# Table of band gaps, crystals of space group P3m1

The table lists band gaps for 12 crystals of space group P3m1, calculated with PBEsol in the unnamed plane-wave code. The mass column is derived from the formula alone. As usual for PBEsol, the band gaps here are likely smaller than measured ones.

| crystal | band gap (eV) | mean atomic mass (u) |
|---|---|---|
| WTeS | 0.02 | 114.50 |
| Ti3Al | 0.00 | 42.65 |
| MgZnO2 | 1.71 | 30.42 |
| CdI2 | 2.24 | 122.07 |
| GaN | 1.87 | 41.87 |
| SnSeS | 0.84 | 76.58 |
| ZrSeS | 0.37 | 67.42 |
| HfSeS | 0.46 | 96.51 |
| Si5Ge | 0.47 | 35.51 |
| CdZnS2 | 1.33 | 60.48 |
| PbI2 | 2.17 | 153.67 |
| SnSe2 | 0.56 | 92.22 |

The table gives no clear connection between mean atomic mass and band gap. The largest band gap in the table belongs to CdI2 (2.24 eV), the smallest to Ti3Al (0.00 eV). The mean atomic mass of Ti3Al and GaN is almost equal, 42.65 u and 41.87 u. Their band gap differs clearly: 0.00 eV against 1.87 eV.